This table summarises the electron affinity, ionisation energy and band gap of 12 films that contain magnesium. The values are not measured but were calculated with PBE+D3(BJ) in GPAW 26.7.0. These calculations start from structures that had already been relaxed with PBE.

| crystal | crystal structure | film | electron affinity (eV) | ionisation energy (eV) | band gap (eV) |
|---|---|---|---|---|---|
| MgH2(100) | rutile | 13.5 Å | 2.677 | 6.012 | 3.34 |
| MgZnSe2(11-20) | P3m1 | 4.1 Å | 3.193 | 6.257 | 3.06 |
| Mg2SeS(11-20) | P3m1 | 4.1 Å | 3.214 | 6.225 | 3.01 |
| MgTe(10-10) | wurtzite | 12.0 Å | 3.387 | 5.821 | 2.43 |
| MgZn2SeS2(100) | I-4m2 | 8.0 Å | 3.728 | 6.036 | 2.31 |
| MgCd2Te3(11-20) | P3m1 | 7.0 Å | 3.610 | 5.408 | 1.80 |
| Mg2TeSe(10-10) | – | 7 Å, Se at the surface | 4.202 | 5.821 | 1.62 |
| Mg2TeS(10-10) | – | 7 Å, S at the surface | 4.163 | 5.650 | 1.49 |
| Mg2PBr(11-20) | R3m | 16.9 Å | 4.175 | 5.038 | 0.86 |
| MgTe2(111) | Pa-3 | 12.3 Å | 4.837 | 5.519 | 0.68 |
| MgSnAs2(11-20) | – | 9 Å, As at the surface | 4.522 | 5.082 | 0.56 |
| Mg2Sn2BiAs3(11-20) | – | 9 Å, Bi at the surface | 4.350 | 4.700 | 0.35 |

At the extremes of the table are MgH2(100), whose band gap of 3.34 eV is the largest band gap listed, and Mg2Sn2BiAs3(11-20), whose band gap of 0.35 eV is the smallest band gap. The table shows a broad inverse tendency: where the band gap is larger, the electron affinity is usually smaller. One departure concerns MgTe2(111) and Mg2Sn2BiAs3(11-20). With a band gap of 0.68 eV, MgTe2(111) exceeds Mg2Sn2BiAs3(11-20) (0.35 eV), while its electron affinity, at 4.837 eV, is larger than that of Mg2Sn2BiAs3(11-20), at 4.350 eV. The mean band gap is 2.50 eV among the 4 crystals that contain selenium and 1.44 eV among those that do not.